### Calculated change in volume per atom and distance to the site's neighbours for lead-doped crystals

The change in volume per atom and distance to the site's neighbours given below for 11 lead-doped crystals come from calculations with EAM in LAMMPS.

```
crystal	crystal structure	defect	change in volume (%)	mean distance to neighbours (Å)
FeNi3	Cu3Au type	Pb-doped, cell of 32 atoms	5.79	2.707
Cu	fcc	Pb-doped, cell of 27 atoms	4.94	2.676
Fe3Pt	Cu3Au type	Pb-doped, cell of 32 atoms	4.65	2.734
Al	P6_3/mmc	Pb-doped, cell of 36 atoms	3.23	3.008
Pt	fcc	Pb-doped, cell of 27 atoms	3.00	2.893
AuPt7	Fm-3m	Pb-doped, cell of 32 atoms	2.95	2.953
Au4Pt	R-3m	Pb-doped, cell of 35 atoms	2.77	3.015
Ag	P6_3/mmc	Pb-doped, cell of 36 atoms	1.96	2.979
W	bcc	Pb-doped, cell of 54 atoms	1.69	2.858
Mg5Al3	Amm2	Pb-doped, cell of 64 atoms	1.10	3.157
Mg	hcp	Pb-doped, cell of 36 atoms	0.46	3.222
```

Pb-doped FeNi3 stands out with the largest change in volume per atom, 5.79 %, whereas the smallest value, 0.46 %, is found for Pb-doped Mg. As a rule, though not in every case, the crystals with a larger distance to the site's neighbours are those with a smaller change in volume per atom. A counterexample is Pb-doped Al, whose distance to the site's neighbours (3.008 Å) is larger than that of Pb-doped W (2.858 Å) but whose change in volume per atom (3.23 %) is larger than the value for Pb-doped W (1.69 %).